## Calculated mean nearest-neighbour distance and minimum direct gap, crystals that contain zinc

Calculated values of mean nearest-neighbour distance and minimum direct gap for 6 crystals that contain zinc are given below. All runs used r2SCAN+D3(BJ) in VASP.

```
crystal           mean nearest-neighbour distance (Å)  minimum direct gap (eV)
ZnCd2Cl6 (P-3m1)                                 2.58                    4.339
MgZnSe2 (P3m1)                                   2.47                    2.309
ZnIn2S4 (R3m)                                    2.44                    0.625
Zn2SeO (P-4m2)                                   2.17                    1.039
ZnSn5O6 (P4mm)                                   2.16                    1.483
Zn2SO4 (P2/c)                                    1.65                    3.724
```

Of the crystals in the table, ZnCd2Cl6 had the largest minimum direct gap (4.339 eV) and ZnIn2S4 the smallest minimum direct gap (0.625 eV). Comparing the mean nearest-neighbour distance with the minimum direct gap gave no clear pattern for this set.